Point defects in crystals that contain chromium: maximum gap near the Fermi level and maximum atomic spin moment

The table holds calculated maximum gap near the Fermi level and maximum atomic spin moment for 8 point defects in crystals that contain chromium. The method was PBEsol, and the program was Quantum ESPRESSO 7.5.

```
crystal,crystal structure,defect,max. gap near the Fermi level (eV),max. spin moment of an atom (μB)
Cr2CdSe4,spinel,"Cd vacancy, cell of 27 atoms",0.27,2.8
CrAuS2,R-3m,"S vacancy, cell of 31 atoms",0.29,2.6
KCrAs2S7,C2,"Te-doped, cell of 33 atoms",0.36,2.5
MnCr2O4,I4_1md,"O vacancy (site 2 of 2), cell of 27 atoms",0.70,3.7
MgCrO4,Cmcm,"Mg-on-Cr antisite, cell of 36 atoms",0.79,0.3
CrH12IN4Cl2,C2/m,"Se-doped, cell of 40 atoms",1.18,2.4
Li2CrO4,Cmcm,"Li interstitial, cell of 29 atoms",2.34,0.3
SrCrO4,P2_1/c,"Y-doped, cell of 24 atoms",2.54,0.4
```

Sort the crystals by maximum atomic spin moment. The maximum gap near the Fermi level then mostly falls. So a larger maximum atomic spin moment tends to mean a smaller maximum gap near the Fermi level. Not every pair follows the trend. Take the O vacancy in MnCr2O4 and the S vacancy in CrAuS2, with a maximum atomic spin moment of 3.7 μB and 2.6 μB. The maximum gap near the Fermi level values are 0.70 eV and 0.29 eV. So the maximum gap near the Fermi level of the O vacancy in MnCr2O4 is larger, against the trend.